Below, the minimum optical phonon frequency, lattice parameter a and density are listed for 6 crystals of space group R3m that contain antimony. These values were obtained from calculations with PBEsol+D3(BJ) in SIESTA.

```
crystal   min. optical phonon at Γ (cm⁻¹)   a (Å)  density (g/cm³)
Bi3Sb                               58.76  4.4508            9.651
BiSbSe3                             56.10  4.0771            7.089
GaHgSbSe                            26.28  4.2885            7.073
InBSbP                              62.87  3.8847            5.434
GaBSbP                              80.66  3.7497            5.145
AlBSbP                              93.11  3.7553            4.139
```

The density is highest for Bi3Sb (9.651 g/cm³) and lowest for AlBSbP (4.139 g/cm³). A tendency can be seen for the lattice parameter a to be larger where the density is higher. An exception is seen with BiSbSe3 and GaHgSbSe: BiSbSe3 has the higher density (7.089 g/cm³ against 7.073 g/cm³), yet its lattice parameter a (4.0771 Å) is smaller than that of GaHgSbSe (4.2885 Å). When one element is exchanged for heavier members of the same group, as in AlBSbP 4.139 g/cm³, GaBSbP 5.145 g/cm³, InBSbP 5.434 g/cm³, the density rises at each step. It cannot be concluded from these calculations that all of the crystals can be made. Some of them have so far existed only on paper.